# Calculated maximum atomic spin moment, band gap on the k-point mesh and volume per atom of crystals that contain oxygen

The table below lists the maximum atomic spin moment, band gap on the k-point mesh and volume per atom of 9 crystals that contain oxygen, calculated with PBE+U in VASP. Gaps under 0.1 eV are given as zero.

| crystal | structure | max. spin moment of an atom (μB) | gap on the k-point mesh (eV) | volume per atom (Å³) |
|---|---|---|---|---|
| MnB2O4F | P3_2 | 3.9 | 0.90 | 10.74 |
| MgZnFe10O16 | Cm | 4.3 | 1.73 | 11.23 |
| LiMnOF3 | P2_1 | 3.1 | 1.05 | 11.45 |
| Co2NiAs2O8 | P2_1/c | 2.7 | 2.18 | 12.22 |
| NaTlFeO3 | Fddd | 4.2 | 0.00 | 12.89 |
| La2VMnO6 | P2_1/c | 4.5 | 1.23 | 12.92 |
| KYMnO4 | Pbcm | 3.1 | 0.00 | 13.29 |
| La2TlCoO6 | P2_1/c | 3.0 | 0.98 | 14.01 |
| Ba3MnPtO6 | R-3c | 4.6 | 2.10 | 16.01 |

The largest volume per atom belongs to Ba3MnPtO6 (16.01 Å³), the smallest to MnB2O4F (10.74 Å³). A trend linking the volume per atom to the maximum atomic spin moment cannot be discerned among these values. From calculations alone, it cannot be told whether all of these crystals can be made, and a number of them exist only on paper.